This table gives the volume per atom and formation energy of 9 crystals of three elements, as obtained from r2SCAN+D3(BJ)-ATM calculations carried out in the unnamed plane-wave code. The column with the mean atomic mass contains no calculated values. These follow from the formula of each crystal.

| crystal | volume per atom (Å³) | formation energy (eV/atom) | mean atomic mass (u) |
|---|---|---|---|
| InCuTe2 (P-4m2) | 29.93 | -0.34 | 108.4 |
| In4Bi3Sb (P-43m) | 37.19 | -0.09 | 151.0 |
| Zr3TaC4 (Pm-3m) | 12.41 | -1.01 | 62.8 |
| AlCuTe2 (Amm2) | 25.19 | -0.12 | 86.4 |
| TiPBr (P3m1) | 22.09 | -1.04 | 52.9 |
| Ba3Nb2O8 (R-3m) | 17.26 | -3.18 | 55.8 |
| Mo2Se3S (P-3m1) | 20.07 | -0.82 | 76.8 |
| La4Se3S (Pm-3m) | 27.42 | -2.33 | 103.1 |
| La3Te2S (I4/mmm) | 31.07 | -2.02 | 117.3 |

In most cases, a higher mean atomic mass goes together with a larger volume per atom. A comparison of Zr3TaC4 with TiPBr runs against this tendency: Zr3TaC4 has a higher mean atomic mass (62.8 u against 52.9 u), and yet its volume per atom, 12.41 Å³, is smaller than the 22.09 Å³ of TiPBr. Of all entries, In4Bi3Sb shows the largest volume per atom, at 37.19 Å³, while Zr3TaC4 shows the smallest volume per atom, at 12.41 Å³.